For 10 crystals of space group Imm2, minimum direct gap, mean nearest-neighbour distance, formation energy and effective electron mass were computed with PBEsol, using VASP 6.6.1, and are collected below.

| crystal | minimum direct gap (eV) | mean nearest-neighbour distance (Å) | formation energy (eV/atom) | electron mass (mₑ) |
|---|---|---|---|---|
| B5SbAs2P2 | 0.3 | 2.0418 | -0.036 | 0.335 |
| Al3AsPN | 0.4 | 2.1818 | -0.578 | 0.155 |
| Si2GeSn3N8 | 0.9 | 1.9481 | -0.262 | 0.185 |
| Sc2Al2GaP5 | 1.1 | 2.4007 | -0.636 | 0.843 |
| ZrHfSiGeO8 | 1.4 | 1.8711 | -2.810 | 0.428 |
| CsRbIn2BrCl5 | 1.7 | 2.8006 | -1.445 | 0.278 |
| Mg2Sn3O5 | 1.8 | 1.9983 | -1.755 | 0.621 |
| LuYIn2O6 | 2.1 | 2.1273 | -2.530 | 0.355 |
| P3N5 | 3.2 | 1.6671 | -0.424 | 0.816 |
| MgHfAl2O6 | 3.9 | 1.9047 | -3.123 | 1.003 |

On the whole, effective electron mass and minimum direct gap rise together. Where the effective electron mass is larger, the minimum direct gap is mostly larger too. An exception is Sc2Al2GaP5 against LuYIn2O6. Its effective electron mass is larger (0.843 mₑ against 0.355 mₑ), yet its minimum direct gap is smaller (1.1 eV against 2.1 eV). At the top of the range sits MgHfAl2O6, with an effective electron mass of 1.003 mₑ. Al3AsPN is at the bottom with 0.155 mₑ.